### Selected crystals that contain tantalum and their calculated Fermi velocities

This table gives calculated values of the Fermi velocities for 10 crystals that contain tantalum. The calculations used LDA and were carried out in Elk. The calculations rest on crystal structures obtained beforehand by relaxation with PBEsol. The column for mean atomic mass is derived from the composition of each crystal rather than from the calculations.

\begin{tabular}{lrrr}
\hline
crystal & structure & mean Fermi velocity (×10⁵ m/s) & mean atomic mass (u) \\
\hline
TaW3 & Fm-3m & 7.65 & 183 \\
TaMo & P4/nmm & 7.36 & 138 \\
TaNb & CsCl type & 5.43 & 137 \\
TaPd2 & Immm & 5.32 & 131 \\
TaNbMo2 & Heusler & 8.13 & 116 \\
TaAlCoPt & P4mm & 3.55 & 115 \\
TaN & NiAs type & 4.42 & 97 \\
TaC & P6\_3/mmc & 6.35 & 96 \\
TaNbP2 & P-6m2 & 3.60 & 84 \\
TaVN2 & P-6m2 & 3.04 & 65 \\
\hline
\end{tabular}

The highest Fermi velocity in the table belongs to TaNbMo2, with 8.13 ×10⁵ m/s. The lowest Fermi velocity is that of TaVN2, with 3.04 ×10⁵ m/s. The Fermi velocity and the mean atomic mass vary largely in the same direction: a higher Fermi velocity usually coincides with a higher mean atomic mass. TaNbMo2 and TaMo do not follow the tendency. The Fermi velocity is 8.13 ×10⁵ m/s for TaNbMo2 and 7.36 ×10⁵ m/s for TaMo, so higher for TaNbMo2, while the mean atomic mass of TaNbMo2 (116 u) is lower than that of TaMo (138 u).